Here are 14 crystals of two elements with their cohesive energy and bulk modulus. The values were calculated with PBE, using the unnamed code.

| crystal | structure | cohesive energy (eV/atom) | bulk modulus (GPa) |
|---|---|---|---|
| TaP | I4_1md | 6.77 | 203 |
| MoP | P-6m2 | 5.58 | 215 |
| NiAl | CsCl type | 4.75 | 159 |
| AlPd | CsCl type | 4.44 | 155 |
| CoSb | NiAs type | 3.99 | 133 |
| InN | zinc blende | 3.67 | 122 |
| SnSe | Cmcm | 3.32 | 23 |
| AlSb | zinc blende | 3.10 | 49 |
| SnCl | P6_3mc | 2.85 | 20 |
| ZnSe | F-43m | 2.58 | 57 |
| Rb2S | antifluorite | 2.55 | 16 |
| BiTe | R-3m | 2.55 | 40 |
| BiTe | Fm-3m | 2.54 | 47 |
| SeS | Fm-3m | 2.46 | 77 |

The cohesive energy and the bulk modulus mostly move together in this table, with a higher cohesive energy usually meaning a higher bulk modulus. Compare SnSe with SeS: the cohesive energy is 3.32 eV/atom for SnSe and 2.46 eV/atom for SeS, so SnSe has the higher cohesive energy. Even so, its bulk modulus of 23 GPa is lower than the 77 GPa of SeS. TaP has the highest cohesive energy in the table, at 6.77 eV/atom. The lowest cohesive energy belongs to SeS, at 2.46 eV/atom.